## Crystals of space group P4mm: calculated maximum zone-centre phonon frequency without LO shift, elastic constant C13 and minimum optical phonon frequency

This table collects PBEsol results for the maximum zone-centre phonon frequency without LO shift, elastic constant C13 and minimum optical phonon frequency of 10 crystals of space group P4mm. I performed the calculations with VASP.

```
crystal    max. phonon at Γ, no LO shift (cm⁻¹)  C13 (GPa)  min. optical phonon at Γ (cm⁻¹)
KNaAl2Ge2                                 320.5         15                               69
Na2Mg2CS                                  498.2         26                               54
Ti2CuAg                                   303.1        118                              153
Al3NiRhRu                                 397.0        129                              122
TaAlCoRu                                  374.4        151                              143
TiCr2WC2                                  729.5        151                              145
Al3CoNiRh                                 396.8        154                              137
NbW2Mo                                    262.0        175                              134
Al3NiPtRh                                 374.2        179                               83
Al3NiPtIr                                 404.2        187                               75
```

The elastic constant C13 ranges from 15 GPa for KNaAl2Ge2 to 187 GPa for Al3NiPtIr. No consistent trend links the elastic constant C13 to the minimum optical phonon frequency among these crystals.